**Crystals that contain selenium: band gaps**

For 11 crystals that contain selenium, the band gaps given below were calculated with PBE+D3, using Quantum ESPRESSO 7.5. The structures used here had been relaxed previously with a separate method, PBE+D3(BJ). Values of the mean atomic mass were not calculated but follow from the composition stated in the formula.

```
crystal    structure  mean atomic mass (u)  band gap (eV)
MgSe2         I4/mmm                 60.75           0.00
In2TeSeS         R3m                 93.65           0.00
K4SrSe2F2     P4/mmm                 48.88           1.22
Bi2TeSeO         R3m                128.11           0.73
InTlSe3          R3m                111.22           0.00
InSe           P-6m2                 96.90           0.28
As2Te2Se        R-3m                 96.80           0.24
CaSe2         I4/mmm                 66.01           0.16
BiSbSe3          R3m                113.53           0.00
Ga2SeS         P-6m2                 62.62           1.03
BiSbTeSe2        R3m                123.26           0.35
```

Among the crystals listed, the mean atomic mass gives no clear indication of the band gap. Band gaps calculated with PBE+D3 are usually smaller than measured values.